Computed refractive index, band gap and effective hole mass for crystals that contain potassium

The refractive index, band gap and effective hole mass shown here for 17 crystals that contain potassium were not measured but calculated, with PBEsol as implemented in VASP 6.6.1.

```
crystal   structure  long-wavelength refractive index  band gap (eV)  hole mass (mₑ)
K4BrF3        Pm-3m                              1.46           5.04            1.77
K4IF3         Pm-3m                              1.48           4.52            1.34
K4I3Cl        Pm-3m                              1.67           4.04            1.04
K3LiBr4       Pm-3m                              1.66           3.97            1.16
KMgHBr2        Pmmm                              1.84           3.94            1.48
K4I2BrCl     I4/mmm                              1.76           3.54            0.69
KLaHf2O6       Amm2                              2.14           3.48            1.33
RbK3H4        Pm-3m                              1.70           2.91            0.95
K3Mo2IO7   P6_3/mmc                              1.77           2.81            5.52
K3Sb2Cl9       P321                              1.85           2.32            0.79
K7LiS4        P-43m                              1.81           2.31            3.08
KIn2Cl3        Immm                              2.11           2.00            0.60
KInS2          R-3m                              2.37           1.95            0.67
K2HgF4       I4/mmm                              1.58           1.83            0.85
K2PtCl6      P4/mnc                              1.86           1.73            2.62
Rb2KNaS6         Cm                              2.11           1.30            2.48
KLuTe2         R-3m                              2.65           1.14            0.28
```

The highest refractive index in the table was found for KLuTe2 (2.65), the lowest for K4BrF3 (1.46). In most cases, a larger band gap was accompanied by a lower refractive index. An exception to this tendency was KMgHBr2: its band gap was larger than that of K2HgF4 (3.94 eV against 1.83 eV), yet its refractive index was higher (1.84 against 1.58). A further exception was KLaHf2O6, which had a larger band gap than K7LiS4 (3.48 eV against 2.31 eV), yet its refractive index of 2.14 was higher than that of K7LiS4, at 1.81. The 3 crystals that contain fluorine had a mean refractive index of 1.51, against 1.95 for the others.